Listed below are 7 point defects in crystals that contain silicon together with their maximum atomic spin moment and distance to the site's neighbours. These quantities were computed with PBE, and the calculations were run in GPAW 26.7.0.

| crystal | crystal structure | defect | max. spin moment of an atom (μB) | mean distance to neighbours (Å) |
|---|---|---|---|---|
| Si3N4 | P6_3/m | C-doped, cell of 28 atoms | 0.226 | 1.83 |
| Si3Ge3N8 | C2 | 6.25% O | 0.215 | 1.95 |
| Si2GeN4 | I-42d | 25% In | 0.087 | 2.04 |
| Zr2SiGeO8 | I-4 | Ta-doped, cell of 24 atoms | 0.679 | 2.18 |
| CoSi2 | fluorite | Mn-doped, cell of 24 atoms | 1.294 | 2.36 |
| SiGe | zinc blende | Mn-doped, cell of 54 atoms | 3.188 | 2.44 |
| WSiGe | Amm2 | 8.33% Mn | 0.924 | 2.65 |

The distance to the site's neighbours and the maximum atomic spin moment vary largely in the same direction: a larger distance to the site's neighbours usually coincides with a larger maximum atomic spin moment. A counterexample is provided by Si2GeN4 with 25% In and C-doped Si3N4. With a distance to the site's neighbours of 2.04 Å, Si2GeN4 with 25% In exceeds the 1.83 Å of C-doped Si3N4 in this respect, yet its maximum atomic spin moment is smaller: 0.087 μB, as opposed to 0.226 μB for C-doped Si3N4. The largest maximum atomic spin moment in the table belongs to Mn-doped SiGe, with 3.188 μB. The smallest maximum atomic spin moment is that of Si2GeN4 with 25% In, with 0.087 μB. Among the crystals in the table, 3 contain nitrogen. Their mean maximum atomic spin moment is 0.176 μB, compared with 1.521 μB for the remainder.